The table below holds the mean nearest-neighbour distance and minimum direct gap of 19 crystals of space group Cm, obtained from PBEsol calculations performed in VASP. The mean atomic mass is not a calculated result but follows from the chemical formula.

```
crystal,mean nearest-neighbour distance (Å),minimum direct gap (eV),mean atomic mass (u)
B2AsP,1.982,1.277,31.88
Mg3Zn2Se2S3,2.388,2.241,45.78
Ta2Nb4O15,1.924,2.766,46.36
Y4Sc2GaInN8,2.267,0.838,46.38
In2SiSnO7,1.835,2.066,44.40
Ga5Sb2AsP2,2.431,0.333,72.90
Zn4Te3S,2.479,0.627,84.55
Cs2RbKS6,2.569,1.465,58.27
ScAl2Ga2InN6,1.944,2.123,36.44
Si3GeC4,1.894,2.683,25.62
HfAlGaMoO8,1.851,1.934,41.59
Ta2NbPO10,1.777,2.399,46.13
GaPN2O,1.654,3.796,28.94
Zn2Cd2SeS3,2.403,1.214,66.34
Y2HfTiO7,1.940,4.327,46.92
Al4GaB3P8,2.116,0.757,28.62
Sc3AlB2N6,1.699,2.331,22.29
InBiO3,2.097,2.834,74.36
Al3InSe6,2.446,0.979,66.96
```

Crystals with a larger mean nearest-neighbour distance tend to have a higher mean atomic mass as well. Al4GaB3P8 departs from this trend: its mean nearest-neighbour distance of 2.116 Å exceeds the 1.777 Å of Ta2NbPO10, yet its mean atomic mass of 28.62 u is lower than the 46.13 u of Ta2NbPO10. Cs2RbKS6 has the largest mean nearest-neighbour distance in the table at 2.569 Å, while GaPN2O has the smallest at 1.654 Å.